**Band gaps of crystals that contain carbon**

I ran r2SCAN calculations in the unnamed plane-wave code for 9 crystals that contain carbon and collected their band gaps in the table below. I derived the mean atomic mass from each formula. It is not an output of the calculations.

| crystal | band gap (eV) | mean atomic mass (u) |
|---|---|---|
| HfC (wurtzite) | 0.00 | 95.25 |
| LuC (Imm2) | 0.00 | 93.49 |
| MgAl2C2 (P-3m1) | 2.13 | 20.46 |
| ZrC (zinc blende) | 1.01 | 51.62 |
| MgCO3 (R-3c) | 5.78 | 16.86 |
| LaC (WC type) | 0.00 | 75.46 |
| Ge5CN8 (Pm) | 1.50 | 34.80 |
| Na2CO3 (P6_3/mmc) | 3.98 | 17.66 |
| OsC2 (Pn-3m) | 0.00 | 71.42 |

Mean atomic mass and band gap broadly move in opposite directions. Most crystals with a higher mean atomic mass have a smaller band gap.